Calculated elastic constant C44, volume per atom and density for crystals of space group Pm-3m

The elastic constant C44, volume per atom and density shown for these 16 crystals of space group Pm-3m come from PET-OMat-S calculations run in UPET 0.3.1.

| crystal | C44 (GPa) | volume per atom (Å³) | density (g/cm³) |
|---|---|---|---|
| V4C3N | 177.57 | 8.95 | 5.89 |
| Ti3GaN4 | 115.26 | 9.75 | 5.73 |
| Mn4N | 104.90 | 10.52 | 7.38 |
| Zr3TiN4 | 103.05 | 11.61 | 6.75 |
| Cr4C3N | 97.90 | 8.54 | 6.27 |
| Sc3PbC | 71.11 | 19.00 | 6.19 |
| NiRu3Si8 | 66.32 | 14.82 | 5.48 |
| Sc3MoN | 57.56 | 17.00 | 4.78 |
| Mg4N | 50.84 | 17.16 | 2.15 |
| Mn3PdN | 40.80 | 12.20 | 7.77 |
| Ca3SiN | 38.58 | 22.20 | 2.43 |
| Mg3PH3 | 33.75 | 16.02 | 1.58 |
| ZnSn3S4 | 16.15 | 23.16 | 4.93 |
| Fe8Co3Ni | 15.82 | 13.62 | 6.93 |
| Ag8SeS3 | 3.82 | 20.76 | 6.92 |
| Li3VTe4 | 0.07 | 26.66 | 4.53 |

V4C3N has the highest elastic constant C44 in the table (177.57 GPa). The lowest belongs to Li3VTe4 (0.07 GPa). A larger volume per atom mostly goes with a lower elastic constant C44. One exception is Sc3PbC. It has a larger volume per atom than Fe8Co3Ni, 19.00 Å³ against 13.62 Å³, but a higher elastic constant C44, 71.11 GPa against 15.82 GPa. Crystals that contain carbon, 3 in number, average 115.53 GPa in elastic constant C44. The remaining ones average 49.76 GPa.